## Calculated distance to the site's neighbours and change in volume per atom for cerium-doped crystals that contain nitrogen

The table below lists the distance to the site's neighbours and change in volume per atom of 7 cerium-doped crystals that contain nitrogen, all calculated with MACE-MPA-0 in MACE.

| crystal | crystal structure | defect | mean distance to neighbours (Å) | change in volume (%) |
|---|---|---|---|---|
| Si2GeSn3N8 | Pm | Ce-doped, cell of 28 atoms | 2.215 | 1.6 |
| Si5GeN8 | I-4 | Ce-doped, cell of 28 atoms | 2.214 | 6.1 |
| Si7Ge5N16 | P1 | Ce-doped, cell of 28 atoms | 2.178 | 4.0 |
| Ge3N4 | P6_3/m | Ce-doped, cell of 28 atoms | 2.161 | 5.0 |
| Si3N4 | P31c | Ce-doped, cell of 28 atoms | 2.153 | 5.0 |
| Si3Ge3N8 | P-6 | Ce-doped, cell of 28 atoms | 2.138 | 6.9 |
| Si2GeN4 | Pm | Ce-doped, cell of 28 atoms | 2.119 | 6.9 |

The distance to the site's neighbours and the change in volume per atom mostly move in opposite directions here, with a larger distance to the site's neighbours usually meaning a smaller change in volume per atom. An example that does not fit is Ce-doped Si5GeN8, whose distance to the site's neighbours of 2.214 Å is larger than the 2.161 Å of Ce-doped Ge3N4, while its change in volume per atom, at 6.1 %, is larger than the 5.0 % of Ce-doped Ge3N4.